Below, 7 crystals of space group P-4m2 that contain phosphorus are listed together with their lattice parameter a and maximum zone-centre phonon frequency without LO shift. All values were obtained from calculations with PET-OMat-S in UPET.

```
crystal    a (Å)  max. phonon at Γ, no LO shift (cm⁻¹)
GaInAsP   4.1281                                327.78
Ni3Pt3P2  3.6482                                278.48
InBP2     3.5867                                617.82
Nb4Pd3P8  3.5768                                346.95
GaBP2     3.5076                                662.67
AlBP2     3.5020                                670.09
Co2PCl    2.9136                                382.05
```

With 4.1281 Å, the lattice parameter a of GaInAsP is the largest in the table. That of Co2PCl, 2.9136 Å, is the smallest. As a rule, crystals whose lattice parameter a is larger have a lower maximum zone-centre phonon frequency without LO shift. The tendency is not followed by GaBP2 and Co2PCl. Although the lattice parameter a of GaBP2 is larger (3.5076 Å against 2.9136 Å), its maximum zone-centre phonon frequency without LO shift is higher than that of Co2PCl (662.67 cm⁻¹ against 382.05 cm⁻¹).